The table lists the outward shift of the neighbours and defect formation energy of 9 point defects in crystals that contain tantalum, calculated with r2SCAN in the unnamed code.

```
crystal   crystal structure                                                                    defect  mean outward shift of neighbours (Å)  defect formation energy (eV)
ZrTa5C6               P-3m1                                Ta vacancy (site 1 of 3), cell of 47 atoms                                  0.07                         5.387
TiTaNbC3                 Cm  Nb vacancy, +0.75% biaxial strain in the (10-10) plane, cell of 23 atoms                                  0.05                         5.368
Ta4Co3               P6/mmm                               Ta vacancy (15-fold site), cell of 27 atoms                                  0.02                         3.631
TaNbP2                   Cm                                 P vacancy (site 6 of 6), cell of 35 atoms                                  0.02                         4.442
TaNb2VC3                R3m                                Nb vacancy (3-fold site), cell of 27 atoms                                  0.01                         3.945
TaSn2                I4/mcm                                              Ta vacancy, cell of 23 atoms                                  0.00                         1.433
Ta3W4                    R3                                        W-on-Ta antisite, cell of 35 atoms                                 −0.01                        −0.309
Ta4WMo5              P4/mmm                                Mo vacancy (site 1 of 3), cell of 39 atoms                                 −0.02                         3.562
Ta2WMoC4               Amm2                          W-on-Ta antisite (site 1 of 2), cell of 24 atoms                                 −0.03                         0.152
```

The outward shift of the neighbours is largest for the Ta vacancy in ZrTa5C6, at 0.07 Å, and smallest for the W-on-Ta antisite in Ta2WMoC4, at −0.03 Å. In general, the defect formation energy is higher where the outward shift of the neighbours is larger. Contrary to this tendency, the defect formation energy of the Ta vacancy in Ta4Co3 (3.631 eV) is lower than that of the Nb vacancy in TaNb2VC3 (3.945 eV), even though the outward shift of the neighbours of the Ta vacancy in Ta4Co3 (0.02 Å) is larger than that of the Nb vacancy in TaNb2VC3 (0.01 Å). The 3 crystals in the table that contain tungsten differ in mean outward shift of the neighbours from the others: −0.02 Å compared with 0.03 Å. The defects considered are neutral. Their energies are given with respect to exchange of atoms with the pure elements.